Data on point defects in crystals that contain molybdenum: defect formation energy and maximum shift of a host atom

All defect formation energy and maximum shift of a host atom values for the 13 point defects in crystals that contain molybdenum below were calculated in MACE at the MACE-MPA-0+D3(BJ) level.

| crystal | crystal structure | defect | defect formation energy (eV) | max. shift of a host atom (Å) |
|---|---|---|---|---|
| WMoS4 | P-6m2 | S-on-Mo antisite, cell of 24 atoms | 5.321 | 0.103 |
| Mo4Se7S | P3m1 | Se-on-Mo antisite (site 4 of 4), cell of 36 atoms | 4.154 | 0.209 |
| Mo2SeS3 | Pmm2 | S vacancy (site 2 of 3), cell of 23 atoms | 3.009 | 0.079 |
| Mo4Te2Se3S3 | Pm | Se vacancy (site 2 of 3), cell of 23 atoms | 2.996 | 0.031 |
| Mo4TeSe3S4 | P3m1 | Se vacancy (site 1 of 3), cell of 35 atoms | 2.704 | 0.126 |
| W3MoSe4S4 | Cm | Se interstitial, cell of 25 atoms | 1.998 | 1.940 |
| WMoSe3S | Cm | Mo interstitial, cell of 25 atoms | 1.905 | 1.018 |
| Mo2Se3S | P3m1 | S interstitial, cell of 25 atoms | 1.554 | 1.410 |
| WMoTe2S2 | P3m1 | Te-on-S antisite (next to 3 Mo), cell of 24 atoms | 0.944 | 0.137 |
| WMoSe4 | P-3m1 | H interstitial, cell of 37 atoms | 0.552 | 0.045 |
| TaReMo2S8 | Pmm2 | Mo interstitial, cell of 25 atoms | 0.223 | 0.908 |
| Mo4Te2Se5S | Pm | Se-on-Te antisite (site 2 of 2), cell of 24 atoms | -0.776 | 0.027 |
| W2Mo2Se7S | Cm | Li interstitial, cell of 25 atoms | -1.317 | 0.122 |

Among the entries, the S-on-Mo antisite in WMoS4 has the highest defect formation energy at 5.321 eV, while the Li interstitial in W2Mo2Se7S has the lowest, at -1.317 eV. Across these entries, the maximum shift of a host atom does not follow the defect formation energy in any recognizable way.